**Calculated density and band gap of crystals that contain carbon**

Here we summarize PBE+D3(BJ) calculations in the unnamed plane-wave code of the density and band gap for 17 crystals that contain carbon.

| crystal | structure | density (g/cm³) | band gap (eV) |
|---|---|---|---|
| H4CO | P2_12_12_1 | 1.1 | 5.6 |
| H3C2N | Cmc2_1 | 1.1 | 6.4 |
| H4C2O | P2_1/c | 1.2 | 5.5 |
| H2C2O | P2_1 | 1.3 | 3.6 |
| H2CClF | P2_1 | 1.6 | 6.0 |
| HCO2 | Pbca | 1.9 | 3.2 |
| HC8 | P2 | 2.3 | 0.0 |
| CaC8 | P6/mmm | 2.4 | 0.0 |
| SiC | wurtzite | 3.2 | 2.3 |
| SiC | P6_3mc | 3.2 | 2.0 |
| SiC | zinc blende | 3.2 | 1.4 |
| HCBr3 | P6_3 | 3.5 | 3.5 |
| C3N | P2/m | 3.5 | 1.9 |
| RbCdCO3F | P-6m2 | 4.4 | 1.7 |
| ZrC | rock salt | 6.7 | 0.0 |
| Zr2C | P4/nmm | 7.2 | 0.0 |
| Ta2C | P4/nmm | 15.7 | 0.0 |

Crystals with a larger band gap mostly have a lower density, though the trend is not strict. Compare HCBr3 and HC8. The band gap is larger for HCBr3 (3.5 eV against 0.0 eV), but the density of HCBr3 is higher (3.5 g/cm³ against 2.3 g/cm³), contrary to the trend.

A second exception is C3N against CaC8: C3N has the larger band gap (1.9 eV against 0.0 eV), yet its density of 3.5 g/cm³ is higher than the 2.4 g/cm³ of CaC8. The 8 crystals that contain hydrogen have a mean density of 1.8 g/cm³, and the others one of 5.5 g/cm³.